### Computed maximum shift of a host atom and density of states near the Fermi level across point defects in crystals that contain tungsten

This table brings together the maximum shift of a host atom and density of states near the Fermi level of 9 point defects in crystals that contain tungsten. The numbers come from calculations with PBE in VASP 6.6.1.

```
crystal   crystal structure                                                                defect  max. shift of a host atom (Å)  DOS within 0.4 eV of the Fermi level (states/eV per atom)
WMoN2                 P-6m2  Mo vacancy, +1% biaxial strain in the (0001) plane, cell of 35 atoms                           0.15                                                       0.47
WSiGe2O8               Immm                                    W-on-Ge antisite, cell of 24 atoms                           0.10                                                       0.29
W4Si7Ge                Amm2                    Ge-on-W antisite (next to 10 Si), cell of 24 atoms                           0.07                                                       0.29
AlRuW                  P3m1                                          Al vacancy, cell of 26 atoms                           0.07                                                       0.61
TaW               CsCl type                                          Ta vacancy, cell of 31 atoms                           0.07                                                       0.77
WB2                P6_3/mmc                             B vacancy (site 2 of 3), cell of 47 atoms                           0.05                                                       0.29
WSi2                 I4/mmm                                           W vacancy, cell of 26 atoms                           0.04                                                       0.17
TiWN2                    Cm                      W-on-Ti antisite (site 2 of 2), cell of 24 atoms                           0.03                                                       0.21
ReWO6                P4/mmm                                    Re-on-W antisite, cell of 32 atoms                           0.02                                                       0.20
```

Among these crystals, the Ta vacancy in TaW has the highest density of states near the Fermi level, at 0.77 states/eV per atom, while the W vacancy in WSi2 has the lowest density of states near the Fermi level, at 0.17 states/eV per atom. As a rule, though not without exceptions, a crystal with a larger maximum shift of a host atom in this table also has a higher density of states near the Fermi level.

Not every crystal fits, though. The Mo vacancy in WMoN2 has a maximum shift of a host atom of 0.15 Å against 0.07 Å for the Ta vacancy in TaW, but its density of states near the Fermi level, at 0.47 states/eV per atom, is lower than the 0.77 states/eV per atom of the Ta vacancy in TaW. We also see an exception in the W-on-Ge antisite in WSiGe2O8 compared with the Al vacancy in AlRuW. At 0.10 Å, the W-on-Ge antisite in WSiGe2O8 has a larger maximum shift of a host atom than the Al vacancy in AlRuW (0.07 Å), but a lower density of states near the Fermi level (0.29 states/eV per atom against 0.61 states/eV per atom).